**Computed formation energies in crystals that contain mercury**

The following 15 crystals that contain mercury are listed with their formation energies, as calculated with PBEsol in the program GPAW. Unlike the other columns, the mean atomic mass is not calculated but taken from the formula of each crystal.

| crystal | structure | mean atomic mass (u) | formation energy (eV/atom) |
|---|---|---|---|
| TaHg2 | Cmmm | 194.04 | 0.239 |
| HgTe | wurtzite | 164.09 | −0.164 |
| Hg5Te4S | Imm2 | 154.54 | −0.168 |
| HgPb3Te3S | P3m1 | 154.63 | −0.174 |
| NaHgP | P6_3mc | 84.85 | −0.204 |
| CdHgTeS | Pmm2 | 118.16 | −0.318 |
| HgPbS2 | R-3m | 117.98 | −0.320 |
| Zn3HgTe4 | Amm2 | 113.39 | −0.330 |
| Mg2Hg6Te6SeS | R3m | 133.05 | −0.348 |
| Zn2HgTe2Se | Imm2 | 110.92 | −0.359 |
| ZnCdHgSe3 | C222 | 102.55 | −0.473 |
| AlIn3Hg2Se8 | C2 | 100.31 | −0.502 |
| Cd3HgS4 | P3m1 | 83.26 | −0.536 |
| Zn2CdHgS4 | P1 | 71.50 | −0.612 |
| ScHg2Se3F | P-6m2 | 100.29 | −1.084 |

The formation energy ranges from −1.084 eV/atom for ScHg2Se3F to 0.239 eV/atom for TaHg2. There is a tendency for a higher mean atomic mass to go with a higher formation energy.

Mg2Hg6Te6SeS and NaHgP go against this tendency. The mean atomic mass of Mg2Hg6Te6SeS is higher (133.05 u against 84.85 u), while its formation energy is lower: −0.348 eV/atom against −0.204 eV/atom. On average, the formation energy is −0.553 eV/atom for the 5 crystals that contain selenium and −0.259 eV/atom for the rest. With 100.31 u and 100.29 u, AlIn3Hg2Se8 and ScHg2Se3F are nearly matched in mean atomic mass. In formation energy, however, they differ clearly: −0.502 eV/atom for AlIn3Hg2Se8 and −1.084 eV/atom for ScHg2Se3F.